## Ionisation energy, minimum direct gap and electron affinity of films with (100) faces that contain oxygen

In this exercise we look at 7 films with (100) faces that contain oxygen. For each one, the ionisation energy, minimum direct gap and electron affinity were calculated with r2SCAN+rVV10, using the unnamed plane-wave code. The atomic positions and cell shapes were taken from a relaxation with PBEsol.

```
crystal          crystal structure                   film  ionisation energy (eV)  minimum direct gap (eV)  electron affinity (eV)
SrYCoO4(100)                  I4mm                  7.4 Å                   3.429                     0.55                    3.14
ZrO2(100)                        –  8 Å, O at the surface                   7.652                     4.04                    3.61
SiGeN2O(100)                  P2_1                  4.8 Å                   7.165                     3.38                    3.90
Zr3S2O4(100)                     –  8 Å, S at the surface                   6.888                     2.18                    5.22
Mg4ZnO5(100)                  C2/m                 12.9 Å                   4.424                     0.55                    3.88
HfO2(100)                   Pca2_1                  5.2 Å                   7.717                     4.54                    3.17
AlIn2Cu3O6(100)               C2/m                 15.2 Å                   5.017                     0.95                    4.35
```

Now compare ionisation energy with minimum direct gap. On the whole, the crystals with a higher ionisation energy are also the ones whose minimum direct gap is larger.